## Sheets that contain selenium: minimum direct gap and mean nearest-neighbour distance

The table lists minimum direct gap and mean nearest-neighbour distance for 12 sheets that contain selenium. All values were calculated at the PBE level with VASP.

```
crystal,minimum direct gap (eV),mean nearest-neighbour distance (Å)
W2Mo2Se3S5,1.63,2.44
ScSbSe3,1.40,2.74
Ga2SbPSe6,1.15,2.45
CdSnSe2,1.12,2.68
Bi3SbSe6,1.10,2.87
ScBiTe2Se,1.05,2.94
ScBi3Te3Se3,0.87,2.87
ScInSe3,0.73,2.61
Ga4Te3Se3,0.65,2.55
Bi2As2TeSe3S2,0.63,2.68
GaBiTeSe2,0.53,2.79
Ta2MoSeS5,0.23,2.46
```

There is no evident relation between minimum direct gap and mean nearest-neighbour distance among these crystals.